Using CP2K 2026.2 at the revPBE+D3(BJ) level, we calculated the minimum direct gap, density and lattice parameter a of 6 crystals of space group Fm-3m. The table summarizes the results. The mean atomic mass is not a calculated result but follows from the chemical formula.

| crystal | minimum direct gap (eV) | density (g/cm³) | a (Å) | mean atomic mass (u) |
|---|---|---|---|---|
| Rb3Bi | 0.341 | 4.19 | 9.0369 | 116.35 |
| K3Bi | 0.533 | 3.48 | 8.5389 | 81.57 |
| K2InAgCl6 | 0.939 | 3.05 | 10.3755 | 51.36 |
| Rb2InAgCl6 | 0.967 | 3.52 | 10.4575 | 60.63 |
| Cs2InAgCl6 | 1.029 | 3.93 | 10.5854 | 70.12 |
| Cs2LuAgI6 | 2.266 | 5.07 | 11.9720 | 131.01 |

In most cases, the lattice parameter a is larger where the minimum direct gap is larger. Compared with Rb3Bi, K3Bi has a larger minimum direct gap, 0.533 eV against 0.341 eV, and nevertheless a smaller lattice parameter a, 8.5389 Å against 9.0369 Å. With 2.266 eV, Cs2LuAgI6 shows the largest minimum direct gap. Rb3Bi shows the smallest, with 0.341 eV. The minimum direct gap grows steadily as one element descends its group: K2InAgCl6 0.939 eV, Rb2InAgCl6 0.967 eV, Cs2InAgCl6 1.029 eV.